## Crystals of three elements: shear modulus, bulk modulus and formation energy

Below are the shear modulus, bulk modulus and formation energy of 7 crystals of three elements. They were calculated with PBEsol. The program was VASP.

```
crystal   structure  shear modulus (GPa)  bulk modulus (GPa)  formation energy (eV/atom)
Al3GaO6          R3                  136                 237                     -2.8466
Si3GeO8        Pmmm                  187                 278                     -2.5383
K4BrF3        Pm-3m                   13                  23                     -2.3439
Sc2Ni3S2       R-3m                   50                 108                     -0.8460
HfTiGe       P4/nmm                   44                 123                     -0.4544
MgSnAs2       I-42d                   21                  51                     -0.2710
Mo3PC2          R32                  186                 306                     -0.1937
```

Where the shear modulus is higher, the bulk modulus is usually higher too. Compare Si3GeO8 with Mo3PC2. The shear modulus is higher for Si3GeO8 (187 GPa against 186 GPa). The bulk modulus is lower for Si3GeO8 (278 GPa against 306 GPa). This runs against the tendency.